### Volume per atom and minimum optical phonon frequency in crystals of space group Fm-3m

This table holds volume per atom and minimum optical phonon frequency of 7 crystals of space group Fm-3m. Each value is a SevenNet-0 result from SevenNet.

| crystal | volume per atom (Å³) | min. optical phonon at Γ (cm⁻¹) |
|---|---|---|
| Mg2OsH6 | 8.289 | 128.89 |
| Tl3PBr6 | 35.906 | -46.59 |
| Cs3FeF6 | 22.259 | -60.81 |
| K2CoAgF6 | 15.217 | -68.38 |
| ZrSnPb2O6 | 14.412 | -161.65 |
| ZrHfPb2O6 | 14.631 | -175.23 |
| Ca2CuWO6 | 12.346 | -223.70 |

Tl3PBr6 has the largest volume per atom in the table, 35.906 Å³. Mg2OsH6 has the smallest, 8.289 Å³. Across these crystals, minimum optical phonon frequency does not follow volume per atom in any clear way.

The table lists imaginary phonon frequencies as negative numbers. Any such value shows that the structure is not stable in this form.